The values below were calculated, not measured. They cover Debye temperature, bulk modulus and volume per atom for 11 crystals that contain magnesium and were obtained with PBEsol in the unnamed code.

| crystal | elastic Debye temperature (K) | bulk modulus (GPa) | volume per atom (Å³) |
|---|---|---|---|
| MgCO3 (R-3c) | 734.93 | 110.9 | 9.31 |
| MgTa2SiO8 (P2) | 551.09 | 205.5 | 10.13 |
| Mg2CdO3 (P2_1/m) | 587.63 | 149.5 | 10.60 |
| MgCu4P2 (P4_2/mnm) | 398.89 | 124.1 | 13.32 |
| MgVS2 (C2/m) | 507.50 | 92.3 | 16.03 |
| Mg6Se5S (P-62m) | 369.92 | 66.0 | 19.83 |
| MgCr4CdSe8 (F-43m) | 259.40 | 74.3 | 21.53 |
| Mg6TeSeS4 (P3m1) | 279.56 | 50.7 | 24.72 |
| MgZnSi2Sb2As2 (C2) | 285.06 | 57.7 | 25.22 |
| MgBePb2As4 (I-4) | 221.02 | 52.2 | 25.79 |
| Mg3Te2Se (I-4m2) | 197.01 | 39.5 | 30.79 |

In Debye temperature, the table spanned 197.01 K (Mg3Te2Se) to 734.93 K (MgCO3). A tendency showed between volume per atom and Debye temperature: as one rose, the other mostly fell. The comparison of MgZnSi2Sb2As2 with MgCr4CdSe8 ran the other way. With 25.22 Å³ against 21.53 Å³, MgZnSi2Sb2As2 had the larger volume per atom, yet its Debye temperature of 285.06 K was higher than the 259.40 K of MgCr4CdSe8. The 3 crystals that contain oxygen had a mean Debye temperature of 624.55 K, the others one of 314.80 K.